# Crystals that contain platinum: calculated degree of spin polarisation near the Fermi level, mean nearest-neighbour distance and maximum atomic spin moment

Calculations with PBEsol in VASP 6.6.1 yielded the degree of spin polarisation near the Fermi level, mean nearest-neighbour distance and maximum atomic spin moment of 13 crystals that contain platinum, which are listed below. Some of the crystals considered here exist only on paper, and calculations of this type cannot show whether all of them can be made.

| crystal | degree of spin polarisation (%) | mean nearest-neighbour distance (Å) | max. spin moment of an atom (μB) |
|---|---|---|---|
| Fe3Co2Pt (P-3m1) | 73 | 2.43 | 2.7 |
| Co7Pt (Fmm2) | 64 | 2.46 | 1.7 |
| Co3Ni3Pt2 (Pm) | 71 | 2.46 | 1.8 |
| Ni3Pt (Imm2) | 77 | 2.51 | 0.7 |
| Al4CoCu2Pt (Cmmm) | 19 | 2.52 | 0.5 |
| MnAlFePt (F-43m) | 86 | 2.54 | 2.9 |
| FeNi3Pd3Pt (P-4m2) | 53 | 2.56 | 3.0 |
| Fe2CoNi2Pt3 (Cmmm) | 40 | 2.56 | 3.0 |
| Fe2CoPt2Ru3 (Pmm2) | 3 | 2.58 | 2.7 |
| Fe2Pt (CdI2 type) | 69 | 2.59 | 2.7 |
| Fe2Pt2SnSb (R3m) | 70 | 2.62 | 3.0 |
| FePd2Pt (F-43m) | 18 | 2.65 | 3.2 |
| Fe2Pd5Pt (P4/mmm) | 48 | 2.70 | 3.2 |

- The mean nearest-neighbour distance ranges from 2.43 Å for Fe3Co2Pt to 2.70 Å for Fe2Pd5Pt.
- Crystals with a larger maximum atomic spin moment tend to have a larger mean nearest-neighbour distance as well.
- Not all crystals follow this pattern. The maximum atomic spin moment is larger for Fe3Co2Pt (2.7 μB) than for Al4CoCu2Pt (0.5 μB), whereas the mean nearest-neighbour distance of Fe3Co2Pt (2.43 Å) is smaller than that of Al4CoCu2Pt (2.52 Å).
- Another departure concerns FeNi3Pd3Pt, whose maximum atomic spin moment of 3.0 μB exceeds the 2.7 μB of Fe2Pt, while its mean nearest-neighbour distance of 2.56 Å is smaller than the 2.59 Å obtained for Fe2Pt.